Films with (11-20) faces: ionisation energy, electron affinity and minimum direct gap

Calculations with HSEsol, run in VASP, provide the ionisation energy, electron affinity and minimum direct gap of the 15 films with (11-20) faces in the table below. We use crystal structures that PBEsol relaxed beforehand.

```
crystal,crystal structure,film,ionisation energy (eV),electron affinity (eV),minimum direct gap (eV)
BiSb(11-20),R3m,8.9 Å,4.602,4.3,0.6
AlGaInAs3(11-20),P3m1,6.2 Å,5.566,4.7,1.2
SnPbTeSe(11-20),R3m,8.7 Å,4.904,3.8,1.2
GaIn2As3(11-20),P3m1,6.3 Å,5.394,4.5,1.3
Mg3P2(11-20),P-3m1,8.3 Å,4.754,3.2,1.6
Sn2TeSe(11-20),R-3m,4.3 Å,5.143,3.6,1.6
CdO(11-20),wurtzite,9.1 Å,6.876,5.2,1.7
AlIn2Sb2As(11-20),P3m1,4.4 Å,5.488,3.5,2.1
Ga3SbAs2(11-20),P3m1,4.1 Å,5.550,3.6,2.2
ScTlSe2(11-20),R-3m,7.8 Å,5.160,3.3,2.3
Zn3CdO4(11-20),P3m1,8.2 Å,7.010,4.6,2.4
MgZnNF(11-20),P-6m2,7.0 Å,5.397,2.9,2.7
Mg3ZnO4(11-20),R-3m,7.5 Å,5.677,2.9,2.8
ScCuS2(11-20),P3m1,3.7 Å,6.077,3.3,2.8
MgZn2S3(11-20),R3m,3.8 Å,7.210,2.8,4.4
```

The electron affinity ranges from 2.8 eV for MgZn2S3(11-20) to 5.2 eV for CdO(11-20). In most cases, a crystal with a larger minimum direct gap shows a smaller electron affinity. Compare Zn3CdO4(11-20) with Mg3P2(11-20): the minimum direct gap is 2.4 eV for Zn3CdO4(11-20) and 1.6 eV for Mg3P2(11-20), while the electron affinity is 4.6 eV and 3.2 eV. So the crystal with the larger minimum direct gap here has the larger electron affinity. The mean electron affinity is 3.0 eV among the 4 crystals that contain magnesium, compared with 4.0 eV among the others.